For 16 point defects in crystals that contain sulfur, the maximum gap near the Fermi level and change in volume per atom given below were calculated at the PBE level using GPAW.

| crystal | crystal structure | defect | max. gap near the Fermi level (eV) | change in volume (%) |
|---|---|---|---|---|
| KS | P-62m | 5.56% Br | 1.7 | 2.106 |
| CdPb2SeS2 | P3m1 | In-doped, cell of 24 atoms | 0.3 | 0.641 |
| NaS | P-62m | 5.56% Br | 1.0 | 2.046 |
| GeSeS | Cc | 8.33% Ga | 1.9 | -1.321 |
| Cs2Na2TeS | P4mm | As-doped, cell of 24 atoms | 1.2 | 2.424 |
| MgCd5Te3S3 | Pm | 20% Al | 0.7 | 0.283 |
| Zn8SeS7 | P3m1 | 4.17% Li | 1.7 | -0.014 |
| NaS2 | I-42d | P-doped, cell of 24 atoms | 0.8 | 1.423 |
| HfSn3S8 | R-3m | 6.25% Cl | 0.8 | 1.362 |
| InS | Pnnm | 6.25% As | 0.9 | 3.349 |
| Ga2In2SeS3 | Pm | Pb-doped, cell of 32 atoms | 0.9 | -0.549 |
| Sn2SeS3 | R-3m | Te-doped, cell of 24 atoms | 0.4 | 2.572 |
| Pb2SeS | R-3m | As-doped, cell of 28 atoms | 0.3 | -1.224 |
| Zn3Cd2Se2S3 | R3m | P-doped, cell of 30 atoms | 1.0 | 0.126 |
| ZnCd3S4 | P-43m | Li-doped, cell of 32 atoms | 1.4 | 0.132 |
| WSBr | F-43m | Re-doped, cell of 24 atoms | 0.4 | 0.597 |

The change in volume per atom ranges from -1.321 % for GeSeS with 8.33% Ga to 3.349 % for InS with 6.25% As. The maximum gap near the Fermi level and the change in volume per atom of these crystals do not appear to be related in any systematic way. Separating the table into the 7 crystals that contain selenium and the rest gives mean values of change in volume per atom of 0.033 % and 1.525 %, respectively.